For 6 films with (110) faces that contain oxygen, we calculated the maximum atomic spin moment and band gap with r2SCAN, using VASP, and collect the results in the following table. All structures were taken from an earlier relaxation with PBEsol.

```
crystal,crystal structure,film,max. spin moment of an atom (μB),band gap (eV)
Ti8Mn4C3O3(110),–,"7 Å, Mn at the surface",3.70,0.0
Ti8Cr4C3O3(110),–,"7 Å, Cr at the surface",3.15,0.0
Ti8V4C3O3(110),–,"7 Å, V at the surface",2.01,0.0
Cd3Ni2O5(110),–,"9 Å, Ni at the surface",1.55,0.3
Cd3Cu2O5(110),–,"9 Å, Cu at the surface",0.58,0.2
MoSnO4(110),I4_1md,4.7 Å,0.00,3.0
```

Looking down the table, one sees that the maximum atomic spin moment mostly runs opposite to the band gap: crystals with a larger band gap usually have a smaller maximum atomic spin moment. Cd3Ni2O5(110) is an exception to this trend: its band gap is larger than that of Cd3Cu2O5(110) (0.3 eV against 0.2 eV), yet its maximum atomic spin moment is larger (1.55 μB against 0.58 μB).